## Computed minimum optical phonon frequency, longitudinal speed of sound and volume per atom for crystals of space group Immm

Below are 8 crystals of space group Immm with their minimum optical phonon frequency, longitudinal speed of sound and volume per atom. The values come from calculations with PBEsol, run in VASP.

| crystal | min. optical phonon at Γ (cm⁻¹) | longitudinal speed of sound (km/s) | volume per atom (Å³) |
|---|---|---|---|
| HfSi2SnO8 | 58.61 | 7.992 | 10.0 |
| Ca2AgPd2 | 65.21 | 4.140 | 21.2 |
| Ca5Se4S | 78.62 | 5.255 | 24.8 |
| Ca2MgPd2 | 95.88 | 4.478 | 22.1 |
| Sc4InN5 | 119.03 | 8.650 | 11.5 |
| Nb2NiSi2 | 121.10 | 7.421 | 14.0 |
| Hf3Ti2C5 | 133.29 | 7.037 | 11.3 |
| FeW2B2 | 172.86 | 6.675 | 10.1 |

FeW2B2 has the highest minimum optical phonon frequency in the table, 172.86 cm⁻¹. HfSi2SnO8 has the lowest minimum optical phonon frequency, 58.61 cm⁻¹. The minimum optical phonon frequency and the volume per atom show no clear relation here. Of these crystals, 3 contain calcium. Their mean minimum optical phonon frequency is 79.90 cm⁻¹, against 120.98 cm⁻¹ for the others.